This table shows the effective electron mass, maximum zone-centre phonon frequency without LO shift, lattice thermal conductivity at 300 K and mean nearest-neighbour distance of 7 crystals that contain calcium. None of the values is measured: all were calculated in GPAW with PBEsol.

```
crystal          structure  electron mass (mₑ)  max. phonon at Γ, no LO shift (cm⁻¹)  lattice thermal conductivity at 300 K (W/(m K))  mean nearest-neighbour distance (Å)
CaBe2As2             P-3m1                0.39                                 469.2                                             28.7                                2.438
CaSe             rock salt                0.38                                 182.3                                             15.1                                2.938
CaTe             rock salt                0.34                                 162.6                                             10.1                                3.149
CaMg2P2              P-3m1                0.40                                 327.7                                              7.5                                2.642
CaMg2As2             P-3m1                0.37                                 277.8                                              5.8                                2.723
CaClF               P4/nmm                0.63                                 338.9                                              3.3                                2.535
CsCaF3    cubic perovskite                0.44                                 367.2                                              2.4                                2.434
```

The maximum zone-centre phonon frequency without LO shift ranges from 162.6 cm⁻¹ for CaTe to 469.2 cm⁻¹ for CaBe2As2. Crystals with a larger mean nearest-neighbour distance tend to have a lower maximum zone-centre phonon frequency without LO shift. The tendency is not without exceptions. Compare CaBe2As2 with CsCaF3: the mean nearest-neighbour distance of CaBe2As2, 2.438 Å, is larger than the 2.434 Å of CsCaF3, and yet the maximum zone-centre phonon frequency without LO shift of CaBe2As2, 469.2 cm⁻¹, is higher than that of CsCaF3, 367.2 cm⁻¹.